**Volume per atom, effective electron mass, band gap and effective hole mass of crystals with the rock-salt structure**

The table lists 8 crystals with the rock-salt structure with their volume per atom, effective electron mass, band gap and effective hole mass. All values come from WC calculations run in ABINIT.

```json
[
  {"crystal": "KBr", "volume per atom (Å³)": 35.61, "electron mass (mₑ)": 0.4, "band gap (eV)": 4.361, "hole mass (mₑ)": 1.31},
  {"crystal": "NaCl", "volume per atom (Å³)": 22.38, "electron mass (mₑ)": 0.4, "band gap (eV)": 4.983, "hole mass (mₑ)": 1.29},
  {"crystal": "RbBr", "volume per atom (Å³)": 40.76, "electron mass (mₑ)": 0.4, "band gap (eV)": 4.256, "hole mass (mₑ)": 1.40},
  {"crystal": "NaBr", "volume per atom (Å³)": 26.41, "electron mass (mₑ)": 0.3, "band gap (eV)": 4.041, "hole mass (mₑ)": 0.98},
  {"crystal": "TlCl", "volume per atom (Å³)": 31.70, "electron mass (mₑ)": 0.3, "band gap (eV)": 2.109, "hole mass (mₑ)": 0.41},
  {"crystal": "CsF", "volume per atom (Å³)": 26.65, "electron mass (mₑ)": 0.4, "band gap (eV)": 5.416, "hole mass (mₑ)": 1.86},
  {"crystal": "InCl", "volume per atom (Å³)": 30.71, "electron mass (mₑ)": 0.3, "band gap (eV)": 1.034, "hole mass (mₑ)": 0.27},
  {"crystal": "MgO", "volume per atom (Å³)": 9.39, "electron mass (mₑ)": 0.3, "band gap (eV)": 4.614, "hole mass (mₑ)": 0.85}
]
```

CsF has the largest band gap here, 5.416 eV. InCl has the smallest, 1.034 eV. Now compare the effective hole mass with the band gap. Crystals whose effective hole mass is larger mostly have a larger band gap too. This is a tendency, not a strict rule. Not every pair follows this. For RbBr, the effective hole mass is 1.40 mₑ, above the 1.29 mₑ of NaCl. But the band gap of RbBr is 4.256 eV, which is smaller than the 4.983 eV of NaCl.